Mean nearest-neighbour distance and density: values for crystals that contain rhodium

The following entries cover 12 crystals that contain rhodium. Their mean nearest-neighbour distance and density are calculated values, obtained with PET-OMat-S in UPET 0.3.1. Unlike the other columns, the mean atomic mass comes from the formula rather than from the calculations.

| crystal | mean atomic mass (u) | mean nearest-neighbour distance (Å) | density (g/cm³) |
|---|---|---|---|
| Nb3Rh (Pm-3n) | 95.41 | 2.66 | 9.15 |
| ScCoRh (Imma) | 68.93 | 2.60 | 7.59 |
| LaRh3 (R-3m) | 111.91 | 2.77 | 10.10 |
| MnRh2Si (I4/mmm) | 72.21 | 2.59 | 9.00 |
| Co3Rh3Ru2 (P3m1) | 85.96 | 2.58 | 10.98 |
| NiRh2Sn (Heusler) | 95.81 | 2.68 | 10.74 |
| Al3Cu2Rh (Fmm2) | 51.82 | 2.48 | 6.08 |
| LiPtRhBi (F-43m) | 128.48 | 2.80 | 12.59 |
| MgRh2O4 (spinel) | 42.02 | 2.04 | 6.08 |
| Fe2CoRh (P4/mmm) | 68.38 | 2.51 | 9.04 |
| Al2RhIr (Heusler) | 87.27 | 2.61 | 10.64 |
| Sr2RhO4 (I4/mmm) | 48.88 | 2.13 | 5.78 |

No crystal in the table exceeds the density of LiPtRhBi, which is 12.59 g/cm³, and none falls below that of Sr2RhO4, which is 5.78 g/cm³. Crystals with a higher mean atomic mass tend to have a higher density as well, although the relation is not strict. Compared with Co3Rh3Ru2, LaRh3 has the higher mean atomic mass (111.91 u against 85.96 u) and yet the lower density (10.10 g/cm³ against 10.98 g/cm³). Its atoms taking up more room (18.406 Å³ per atom against 13.000 Å³), LaRh3 is less dense than Co3Rh3Ru2 in spite of being made of heavier atoms. Because density is mean atomic mass divided by volume per atom, the difference in volume decides the matter.